# Computed density and mean nearest-neighbour distance for crystals that contain sulfur

We calculated the density and mean nearest-neighbour distance of 9 crystals that contain sulfur with PBE, using CP2K 2026.2, and collected the results in this table. The mean atomic mass is taken from the formula rather than from the calculations. Keep in mind that PBE usually overestimates volumes a little. The densities are then slightly lower than measured.

| crystal | mean atomic mass (u) | density (g/cm³) | mean nearest-neighbour distance (Å) |
|---|---|---|---|
| Hf3TiS8 (Pmm2) | 69.98 | 4.6 | 2.43 |
| Cd2TeS (P4/mmm) | 96.12 | 6.3 | 2.94 |
| KTiSO (Pmm2) | 33.76 | 2.5 | 2.24 |
| ZnGa2S4 (P-42m) | 47.58 | 3.7 | 2.33 |
| Ti5S8 (C2/m) | 38.14 | 3.5 | 2.43 |
| TiNb2MoS8 (Pm) | 48.84 | 4.2 | 2.41 |
| Pb4Se3S (P4/mmm) | 137.22 | 7.8 | 3.06 |
| ZnPbS2 (R3m) | 84.17 | 5.1 | 2.50 |
| CoPdSO (R3m) | 53.35 | 6.7 | 2.06 |

At 3.06 Å, the mean nearest-neighbour distance of Pb4Se3S is the largest mean nearest-neighbour distance here. The smallest mean nearest-neighbour distance is that of CoPdSO, at 2.06 Å. In most cases, the crystals with a larger mean nearest-neighbour distance also show a higher mean atomic mass. Compare Ti5S8 with CoPdSO. Although the mean nearest-neighbour distance of Ti5S8 is larger (2.43 Å against 2.06 Å), its mean atomic mass is lower, at 38.14 u against 53.35 u.